Density of states near the Fermi level and density of crystals of space group R-3m from calculation

Below are 16 crystals of space group R-3m. For each one, Quantum ESPRESSO 7.5 calculations at the PBEsol level give the density of states near the Fermi level and density shown.

```
crystal     DOS within 0.2 eV of the Fermi level (states/eV per atom)  density (g/cm³)
Sc                                                               1.84              3.2
RuMo                                                             1.00             11.4
TaCu                                                             0.76             13.6
NbCr4C5                                                          0.72              6.8
Nb3VN4                                                           0.58              8.0
Rh4SnAs                                                          0.57             10.1
Bi4TeSe3                                                         0.53              8.9
Zr2HfV2N5                                                        0.50              8.5
Hf2HC                                                            0.48             12.8
Nb5C2N3                                                          0.43              8.2
LiAl2HgPd4                                                       0.36              9.8
RbIrS2                                                           0.34              5.8
Sr2Zn4InTl                                                       0.34              7.1
Ta2NbW2C5                                                        0.32             13.7
Cu                                                               0.31              9.4
Ag4AsF                                                           0.18              8.7
```

The density of states near the Fermi level goes up and down with no clear dependence on the density.